For each of 14 elemental crystals, the workflow calculated the density of states near the Fermi level, mean nearest-neighbour distance and Fermi velocity with revPBE, using SIESTA 5.4.2. The results are collected in the following table.

| crystal | structure | DOS within 0.2 eV of the Fermi level (states/eV per atom) | mean nearest-neighbour distance (Å) | mean Fermi velocity (×10⁵ m/s) |
|---|---|---|---|---|
| Ni | hcp | 2.1 | 2.493 | 1.9 |
| Co | fcc | 1.2 | 2.508 | 3.7 |
| Cu | fcc | 0.3 | 2.590 | 11.2 |
| Zn | hcp | 0.2 | 2.711 | 12.1 |
| Rh | fcc | 1.4 | 2.723 | 5.7 |
| Al | fcc | 0.4 | 2.850 | 14.9 |
| Au | bcc | 0.3 | 2.891 | 13.9 |
| Ag | hcp | 0.3 | 2.954 | 13.4 |
| Ag | fcc | 0.3 | 2.974 | 14.0 |
| Au | fcc | 0.3 | 2.975 | 13.6 |
| Mg | bcc | 0.4 | 3.117 | 11.6 |
| Sc | bcc | 2.6 | 3.208 | 2.2 |
| Ca | fcc | 1.2 | 3.900 | 4.3 |
| Ba | fcc | 1.2 | 4.300 | 4.4 |

Among all entries, Ba shows the largest mean nearest-neighbour distance and Ni the smallest mean nearest-neighbour distance, with values of 4.300 Å and 2.493 Å respectively. No clear connection between the density of states near the Fermi level and the mean nearest-neighbour distance can be seen in these results.